Calculated volume per atom, density and formation energy for crystals that contain nickel

Calculations with r2SCAN in GPAW give the volume per atom, density and formation energy shown here. The set holds 13 crystals that contain nickel. The formula fixes the mean atomic mass. It is not an output of the calculations.

| crystal | volume per atom (Å³) | density (g/cm³) | mean atomic mass (u) | formation energy (eV/atom) |
|---|---|---|---|---|
| NiRu2 (CdI2 type) | 12.8 | 11.30 | 86.9 | 0.18 |
| In6Ni2CuAg3Au3 (R3) | 19.3 | 10.26 | 119.0 | −0.08 |
| Fe3NiB2 (Cmcm) | 9.1 | 7.57 | 41.3 | −0.22 |
| TiNiGePb (Pmn2_1) | 18.3 | 8.75 | 96.6 | −0.24 |
| Ni4SiGe (P-6m2) | 11.1 | 8.36 | 55.9 | −0.34 |
| Co2NiSi6 (I4/mmm) | 12.7 | 5.01 | 38.3 | −0.41 |
| HfNi2PtSi4 (Pm) | 14.5 | 8.64 | 75.4 | −0.47 |
| TaAlNiRu (P4mm) | 14.0 | 10.93 | 91.9 | −0.47 |
| TiGaNi (P-62m) | 13.7 | 7.14 | 58.8 | −0.59 |
| Al5Ni4Cu (P4/m) | 12.0 | 6.00 | 43.3 | −0.60 |
| HfNiSn (half-Heusler) | 18.7 | 10.53 | 118.6 | −0.69 |
| ZrNiRuSi2 (I-4m2) | 14.5 | 7.03 | 61.4 | −0.82 |
| HfNiIrSi2 (Cccm) | 14.4 | 11.19 | 97.1 | −0.82 |

There is a tendency here. Crystals with a larger volume per atom mostly show a higher mean atomic mass too. Not every crystal fits. ZrNiRuSi2 has a larger volume per atom than TaAlNiRu (14.5 Å³ against 14.0 Å³), but a lower mean atomic mass (61.4 u against 91.9 u).

Another case goes against the trend. Compare Co2NiSi6 with Ni4SiGe. For volume per atom, Co2NiSi6 leads with 12.7 Å³, while Ni4SiGe has 11.1 Å³. For mean atomic mass, the order does not follow: Co2NiSi6 has 38.3 u, Ni4SiGe has 55.9 u, so the value for Co2NiSi6 is lower. At the top of the range is In6Ni2CuAg3Au3, with the largest volume per atom: 19.3 Å³. At the bottom is Fe3NiB2, with 9.1 Å³.